For 9 crystals that contain yttrium, we collect here the volume per atom and formation energy as obtained from PET-MAD-S 1.6 calculations carried out in UPET. The mean atomic mass listed in the table follows from the formula alone and was not computed.

```
crystal             volume per atom (Å³)  formation energy (eV/atom)  mean atomic mass (u)
LaYGa4Pt4 (P4mm)                    19.0                       -1.05                128.70
Na2YAuI6 (Fm-3m)                    42.3                       -1.12                109.33
YSc2InAs4 (I4/mmm)                  22.5                       -1.19                 74.17
YCuS2 (Pnma)                        20.3                       -1.57                 54.14
Y5InN6 (C2/m)                       14.4                       -1.67                 53.62
Y6GaInN8 (C2/m)                     13.7                       -1.49                 51.88
YAl8Cu4 (I4/mmm)                    14.9                       -0.34                 43.00
YSc3GaN5 (Cmcm)                     11.7                       -1.68                 36.35
YAl4N5 (Immm)                        9.7                       -1.36                 26.69
```

The largest volume per atom in the table belongs to Na2YAuI6 (42.3 Å³), and the smallest to YAl4N5 (9.7 Å³). A higher mean atomic mass generally goes along with a larger volume per atom in this set. Among the departures from this tendency is LaYGa4Pt4. Its mean atomic mass of 128.70 u exceeds the 74.17 u of YSc2InAs4, whereas its volume per atom (19.0 Å³) is smaller than the 22.5 Å³ found for YSc2InAs4. For the 4 entries that contain nitrogen, the mean volume per atom comes to 12.4 Å³. The other entries average 23.8 Å³.